### The effective electron mass and minimum direct gap of crystals that contain gallium

For this report I calculated the effective electron mass and minimum direct gap of 15 crystals that contain gallium with PBE, using VASP, and the results are collected in the table. All structures were taken from an earlier relaxation with PBEsol. The mean atomic mass follows from the formula of each crystal and was not obtained from the calculations.

| crystal | structure | electron mass (mₑ) | mean atomic mass (u) | minimum direct gap (eV) |
|---|---|---|---|---|
| AlGaIn2S6 | P-6m2 | 0.098 | 51.87 | 0.418 |
| GaInN2 | Cm | 0.071 | 53.14 | 0.504 |
| GaInS3 | R3c | 0.075 | 56.14 | 0.600 |
| AlGa7As5P3 | Cm | 0.084 | 61.41 | 0.974 |
| GaInS3 | Cc | 0.224 | 56.14 | 1.342 |
| Ga6PN5 | P31m | 0.154 | 43.28 | 1.365 |
| ScGaInN3 | Cm | 0.196 | 45.25 | 1.445 |
| Al2GaInO6 | P-6m2 | 0.272 | 33.45 | 2.135 |
| Ga3In3WO12 | R3 | 0.277 | 48.92 | 2.448 |
| AlGaCdS4 | I-4 | 0.244 | 48.19 | 2.491 |
| Sc2AlGa3N6 | P31m | 0.231 | 34.18 | 2.534 |
| ScAl2Ga3N6 | P31m | 0.242 | 32.68 | 2.790 |
| Al2GaBN4 | I-42m | 0.393 | 23.82 | 3.105 |
| ScAl4GaN6 | Cm | 0.310 | 25.55 | 3.612 |
| ScGaP2O8 | P-4 | 0.700 | 25.38 | 5.033 |

In general I found that a larger effective electron mass goes together with a larger minimum direct gap, but not in every case. I noticed at least one case that does not fit. With 0.272 mₑ, the effective electron mass of Al2GaInO6 is larger than the 0.231 mₑ of Sc2AlGa3N6, but the minimum direct gap of Al2GaInO6 is smaller, at 2.135 eV against 2.534 eV. The minimum direct gap ranges from 0.418 eV for AlGaIn2S6 to 5.033 eV for ScGaP2O8.